Below are the substitution energy, distance to the site's neighbours and change in volume per atom of 11 zinc-doped crystals. They were calculated with PET-OMat-S+D3(BJ). The program was UPET.

```
crystal       crystal structure                      defect  substitution energy (eV)  mean distance to neighbours (Å)  change in volume (%)
RbLi2H3                   P-3m1  Zn-doped, cell of 24 atoms                     1.890                            2.135                  2.14
CoSi                      P2_13  Zn-doped, cell of 32 atoms                     1.254                            2.547                  0.74
RbAu                  CsCl type  Zn-doped, cell of 32 atoms                     0.885                            3.652                  0.73
BSb                 zinc blende  Zn-doped, cell of 54 atoms                     0.838                            2.442                  1.88
GaAlP2                    P-4m2  Zn-doped, cell of 32 atoms                     0.779                            2.355                  0.02
Al2TeSe                    P3m1  Zn-doped, cell of 32 atoms                     0.533                            2.523                 -0.42
AlGaIn2SbAs3                 Pm  Zn-doped, cell of 32 atoms                     0.455                            2.498                 -0.47
In3AsP2                    P3m1  Zn-doped, cell of 24 atoms                     0.415                            2.424                 -2.18
GaInS2                   P6_3mc  Zn-doped, cell of 32 atoms                     0.388                            2.373                 -1.77
BiSb3Te3Se3                 R3m  Zn-doped, cell of 30 atoms                     0.194                            2.850                 -1.79
CdCl2                      R-3m  Zn-doped, cell of 36 atoms                     0.114                            2.502                 -1.25
```

- As a rule, a higher substitution energy goes with a larger change in volume per atom in this table.
- Zn-doped In3AsP2 and Zn-doped CdCl2 form an exception. Zn-doped In3AsP2 has the higher substitution energy of the two, with 0.415 eV against 0.114 eV. Its change in volume per atom, however, is smaller, with -2.18 % against -1.25 %.
- Among these crystals, the change in volume per atom is largest for Zn-doped RbLi2H3 (2.14 %). It is smallest for Zn-doped In3AsP2 (-2.18 %).

All defects here carry no charge. The energies refer to exchanging atoms with the pure elements.